## Gap between filled and empty levels and maximum atomic spin moment of point defects in crystals that contain scandium

The table below lists the gap between filled and empty levels and maximum atomic spin moment of 7 point defects in crystals that contain scandium, all calculated with SCAN in VASP 6.6.1. The crystal structures used here had been relaxed beforehand with r2SCAN.

\begin{tabular}{lrrrr}
\hline
crystal & crystal structure & defect & gap between filled and empty levels (eV) & max. spin moment of an atom (μB) \\
\hline
ScGa2InO6 & R3 & Ga vacancy (site 2 of 2), cell of 39 atoms & 0.67 & 0.5 \\
ScTaO4 & P2/c & Mo-doped, cell of 24 atoms & 0.59 & 0.8 \\
ScAl2N3 & Cm & 8.33\% C & 0.78 & 0.3 \\
ScAlN2 & R3m & Al interstitial, cell of 29 atoms & 0.02 & 0.2 \\
MgScSe2I & I-4m2 & Zr-doped, cell of 25 atoms & 0.31 & 0.6 \\
Sc2TaNbO8 & P2 & Cd-doped, cell of 24 atoms & 0.00 & 0.1 \\
ScTaSi2O8 & I-4m2 & Ga-doped, cell of 36 atoms & 0.00 & 0.1 \\
\hline
\end{tabular}

The gap between filled and empty levels and the maximum atomic spin moment go roughly hand in hand: a larger gap between filled and empty levels usually comes with a larger maximum atomic spin moment. ScAl2N3 with 8.33% C and Mo-doped ScTaO4 go against this trend. ScAl2N3 with 8.33% C has the larger gap between filled and empty levels of the two (0.78 eV against 0.59 eV), yet its maximum atomic spin moment, 0.3 μB, is smaller than that of Mo-doped ScTaO4, 0.8 μB.